## Mean nearest-neighbour distance, density and formation energy for a set of crystals that contain niobium

We calculated the mean nearest-neighbour distance, density and formation energy of 9 crystals that contain niobium with OFR2. The runs were done in VASP. The table shows the results. The calculations do not give the mean atomic mass. The formula does.

```
crystal	mean nearest-neighbour distance (Å)	density (g/cm³)	formation energy (eV/atom)	mean atomic mass (u)
TaNb5 (F-43m)	2.841	9.8	0.1368	107.58
Nb7V (I4/mmm)	2.798	8.5	0.0240	87.66
NbGe2 (I4/mmm)	2.758	8.2	-0.2678	79.39
Nb3Al (Pm-3n)	2.653	7.4	-0.2068	76.43
Nb6AlSn (Pm-3)	2.619	8.2	-0.2048	87.89
Nb2Cr3Mo (R-3m)	2.609	8.4	0.0501	72.96
NbCr2 (cubic Laves)	2.566	8.1	-0.0037	65.63
Nb4CN3 (Fmm2)	2.220	8.1	-1.1641	53.21
NbGaO4 (P2/c)	1.918	5.9	-2.4405	37.77
```

The density and the formation energy tend to rise together. A higher density mostly goes with a higher formation energy. One exception is NbGe2. It has a higher density than NbCr2 (8.2 g/cm³ against 8.1 g/cm³), but a lower formation energy (−0.2678 eV/atom against −0.0037 eV/atom). The largest value of the formation energy is 0.1368 eV/atom, for TaNb5. The smallest is −2.4405 eV/atom, for NbGaO4.